Calculated volume per atom and Young's modulus of crystals of space group Cm that contain carbon

Using UPET 0.3.1 with PET-OMAD-S, volume per atom and Young's modulus were computed for 7 crystals of space group Cm that contain carbon, and these values make up the table below.

| crystal | volume per atom (Å³) | Young's modulus (GPa) |
|---|---|---|
| Nb3V3CN5 | 9.51 | 432 |
| VGaC2 | 11.85 | 157 |
| Si2C | 13.28 | 217 |
| Si4Ge4SnC | 19.50 | 115 |
| ZrSi2Ge2C | 17.72 | 72 |
| Cs3RbPd2C4 | 27.62 | 32 |
| Si8Ge6SnC | 20.22 | 120 |

Of all entries, Cs3RbPd2C4 shows the largest volume per atom (27.62 Å³), while Nb3V3CN5 shows the smallest (9.51 Å³). Volume per atom and Young's modulus tend to move in opposite directions here, a larger volume per atom mostly coming with a lower Young's modulus. Si8Ge6SnC runs against this trend. Its volume per atom is larger than that of ZrSi2Ge2C (20.22 Å³ against 17.72 Å³), yet its Young's modulus is higher (120 GPa against 72 GPa).